Table of bulk modulus, minimum optical phonon frequency and shear modulus for crystals of space group P2/m

The following 15 crystals of space group P2/m are shown with bulk modulus, minimum optical phonon frequency and shear modulus. The calculations used PET-OMat-S and were run in UPET.

```
crystal,bulk modulus (GPa),min. optical phonon at Γ (cm⁻¹),shear modulus (GPa)
NbCrC,223.57,168.9,107.02
FeReS4,142.01,155.3,100.24
ScAl2InN4,197.98,144.1,131.60
TiAl4Mo,118.73,113.7,64.16
Zr5HfN6,238.55,112.0,129.88
MgReS4,87.49,110.4,42.97
WMo7,253.04,102.6,114.97
CoCu,169.00,99.5,66.60
Al5Ag,81.04,77.1,20.10
Fe3Co8Pd,171.66,75.7,70.48
AgW3,228.36,42.4,67.13
Mg3Zn3N4,101.76,29.7,42.05
Gd2Fe3Ru3Si4,148.34,-31.8,78.66
HfTiCr2N4,250.06,-121.4,149.37
ReMoO6,149.60,-179.4,100.05
```

At 253.04 GPa, the bulk modulus of WMo7 is the highest here. The bulk modulus of Al5Ag, 81.04 GPa, is the lowest. Where the bulk modulus is higher, the shear modulus is mostly higher as well.

One exception is AgW3 against FeReS4. AgW3 has the higher bulk modulus (228.36 GPa against 142.01 GPa), but its shear modulus is lower: 67.13 GPa against 100.24 GPa. Averaged over the 3 crystals that contain rhenium, the bulk modulus is 126.37 GPa. For the others it is 181.84 GPa. The phonon table gives imaginary frequencies with a minus sign. A structure with such a frequency is not stable in this form. Such calculations leave open whether the crystals can be made. Some of them have not gone beyond paper.